## Results for crystals of four elements: effective electron mass and minimum direct gap

This table gives the effective electron mass and minimum direct gap of 9 crystals of four elements as calculated with PBE in VASP 6.6.1.

```
crystal      structure  electron mass (mₑ)  minimum direct gap (eV)
CsBaI2Cl        P4/mmm               0.394                    3.865
Al2Ga3InAs6         C2               0.035                    0.496
SrSc2HfO6          R32               0.515                    2.860
CaZnCd2O4         P3m1               0.191                    0.632
Al3GaIn4O12         R3               0.230                    2.132
YTaPb2O6          Amm2               0.456                    3.155
Cs3Na3Br2O2       Fmmm               0.345                    0.959
Ba2ZnB6O12         R-3               0.536                    5.156
AlIn3As2P2        Pmm2               0.037                    0.369
```

Of all crystals in the table, Ba2ZnB6O12 has the largest minimum direct gap, at 5.156 eV, and AlIn3As2P2 the smallest, at 0.369 eV. As a rule, where the effective electron mass is larger, the minimum direct gap is larger too. The tendency does not hold for SrSc2HfO6 compared with CsBaI2Cl. With 0.515 mₑ its effective electron mass is larger than the 0.394 mₑ of CsBaI2Cl, while its minimum direct gap of 2.860 eV is smaller than 3.865 eV. For the 3 crystals that contain indium, the minimum direct gap averages 0.999 eV. The others average 2.771 eV.